The mean nearest-neighbour distance and minimum direct gap below are computed values. We got them with PBEsol in the unnamed code, for 13 crystals of space group F-43m.

```
crystal     mean nearest-neighbour distance (Å)  minimum direct gap (eV)
TiAl2Ru                                  2.6398                     0.49
CsLiMoS4                                 2.4949                     1.73
PtTeS                                    2.4849                     0.77
CsCuMoS4                                 2.4680                     1.51
Al5CuSe8                                 2.4301                     0.77
LiAlCo4Se8                               2.3652                     0.38
CsLiMoO4                                 2.0274                     4.65
K2InBO4                                  1.9974                     2.02
K2ScBO4                                  1.9748                     2.93
SiSn6O8                                  1.9453                     1.62
HfSnO4                                   1.9268                     3.82
Mg4SiSnO8                                1.8726                     3.16
GeSnO4                                   1.7567                     2.03
```

Put the minimum direct gap next to the mean nearest-neighbour distance. Mostly, when one goes up, the other goes down. But look at CsLiMoS4 and LiAlCo4Se8. CsLiMoS4 has the larger minimum direct gap, 1.73 eV against 0.38 eV. Yet its mean nearest-neighbour distance is larger: 2.4949 Å against 2.3652 Å. Here's another one. CsLiMoO4 has the larger minimum direct gap, 4.65 eV against 2.03 eV for GeSnO4. But its mean nearest-neighbour distance is larger: 2.0274 Å against 1.7567 Å. Which crystal has the largest mean nearest-neighbour distance? That's TiAl2Ru, at 2.6398 Å. The smallest belongs to GeSnO4, at 1.7567 Å.